## Crystals of space group I-42m: band gap and lattice parameter a

We calculate the band gap and lattice parameter a of 11 crystals of space group I-42m. We use OFR2 and run the calculations in VASP. The table below shows the results. No calculation gives the mean atomic mass. We take it from the formula.

| crystal | mean atomic mass (u) | band gap (eV) | a (Å) |
|---|---|---|---|
| CdAu2SnTe4 | 141.9 | 0.0 | 6.4029 |
| CdAu2GeTe4 | 136.2 | 0.0 | 6.3246 |
| CdAu2SiTe4 | 130.6 | 0.0 | 6.2821 |
| TlCd2AgSe4 | 106.6 | 0.0 | 6.1199 |
| InCd2AgSe4 | 95.4 | 0.4 | 6.0946 |
| MgCd2HgSe4 | 95.7 | 0.9 | 6.0468 |
| GaCd2AgSe4 | 89.8 | 0.6 | 6.0239 |
| AlCd2AgSe4 | 84.4 | 1.0 | 6.0206 |
| Cu3SbSe4 | 78.5 | 0.0 | 5.6367 |
| ZnCu2GeSe4 | 72.6 | 0.0 | 5.5541 |
| Cu2HgSiS4 | 60.5 | 0.5 | 5.4490 |

The lattice parameter a and the mean atomic mass tend to rise together. A larger lattice parameter a usually goes with a higher mean atomic mass. An exception is InCd2AgSe4 against MgCd2HgSe4: InCd2AgSe4 has the larger lattice parameter a of the two (6.0946 Å against 6.0468 Å), yet its mean atomic mass of 95.4 u is lower than that of MgCd2HgSe4 (95.7 u).